A comparison of Debye temperature and Poisson's ratio in crystals of space group I-4m2

For each of 18 crystals of space group I-4m2, the Debye temperature and Poisson's ratio given in the table were obtained from LDA calculations carried out with CP2K.

| crystal | elastic Debye temperature (K) | Poisson's ratio |
|---|---|---|
| Hg5TeSe4 | 144 | 0.3795 |
| Ga2InBi2P | 197 | 0.3134 |
| Cd5Se2S3 | 207 | 0.3691 |
| Cd3SeS2 | 209 | 0.3694 |
| In3SbAs2 | 226 | 0.2972 |
| Ga5In3Sb8 | 229 | 0.2792 |
| In2CuAsSe2 | 236 | 0.3297 |
| Ge5Pb | 282 | 0.2327 |
| AlIn2AsP2 | 321 | 0.2897 |
| Al2InSbP2 | 351 | 0.2721 |
| ScBSe3 | 369 | 0.2874 |
| Al2InAsP2 | 389 | 0.2743 |
| Al2InP2N | 447 | 0.2971 |
| Al5As2P3 | 474 | 0.2628 |
| Si5Sn | 485 | 0.2317 |
| YScP2O8 | 651 | 0.3054 |
| AlB2AsP2 | 698 | 0.2001 |
| B3PN2 | 1481 | 0.1392 |

For most pairs of crystals in the table, the one with the higher Debye temperature has the lower Poisson's ratio. YScP2O8 and Ge5Pb go against this tendency. YScP2O8 has the higher Debye temperature of the two (651 K against 282 K). Yet its Poisson's ratio is higher: 0.3054 against 0.2327.